Set: 9 crystals of four elements. Quantities: Poisson's ratio and density. Source: PET-MAD-S 1.6+D3(BJ) calculations in UPET.

| crystal | Poisson's ratio | density (g/cm³) |
|---|---|---|
| Zn3HgSe2S2 (Pmm2) | 0.3431 | 5.8 |
| InSbTeSe2 (R3m) | 0.3053 | 6.3 |
| ZnPbTeSe (R3m) | 0.2825 | 6.2 |
| BiSbTeSe2 (P2/m) | 0.2772 | 6.9 |
| Pt2SnSe4S2 (C2) | 0.2704 | 7.3 |
| SbAsTeSe2 (P2/m) | 0.2686 | 6.0 |
| Bi2Sb2Te3Se3 (C2/m) | 0.2683 | 6.9 |
| TaReMo2S8 (Pmm2) | 0.2102 | 6.3 |
| Al2B3As4P (Cm) | 0.2063 | 4.2 |

The Poisson's ratio spans from 0.2063 for Al2B3As4P to 0.3431 for Zn3HgSe2S2. Plotted against the Poisson's ratio, the density shows no clear pattern. The Poisson's ratio hardly separates TaReMo2S8 (0.2102) from Al2B3As4P (0.2063). The density does, at 6.3 g/cm³ and 4.2 g/cm³.